Formation energy, volume per atom and density for a set of crystals of space group P4mm that contain oxygen

Table 1 lists the formation energy, volume per atom and density of 11 crystals of space group P4mm that contain oxygen, calculated at the SevenNet-l3i5 level with SevenNet 0.13.0.

| crystal | formation energy (eV/atom) | volume per atom (Å³) | density (g/cm³) |
|---|---|---|---|
| ZrTiPb2O6 | -2.38 | 14.38 | 7.50 |
| HfSnPb2O6 | -1.98 | 14.38 | 9.33 |
| ZrTi2Pb3O9 | -2.34 | 14.50 | 7.27 |
| Sr2ZrTiO6 | -3.17 | 13.75 | 4.96 |
| Ti2SnPb3O9 | -2.01 | 14.53 | 7.47 |
| SrZrO3 | -3.20 | 14.89 | 5.06 |
| SrCaTi2O6 | -3.12 | 12.21 | 4.35 |
| CaNb2PbO6 | -2.30 | 13.54 | 6.49 |
| BaCaZr2O6 | -3.16 | 15.09 | 5.02 |
| Mg2HfTiO6 | -2.81 | 13.53 | 4.55 |
| CsNbO3 | -2.39 | 18.95 | 4.80 |

The volume per atom and the density do not appear to be related in any systematic way here. Throughout, density is obtained by dividing the mean atomic mass (in u) by the volume per atom (in Å³) and multiplying by 1.6605, which yields g/cm³.

Averaged over the 6 crystals that contain titanium, the volume per atom is 13.82 Å³. The remaining ones average 15.37 Å³. The volume per atom ranges from 12.21 Å³ for SrCaTi2O6 to 18.95 Å³ for CsNbO3.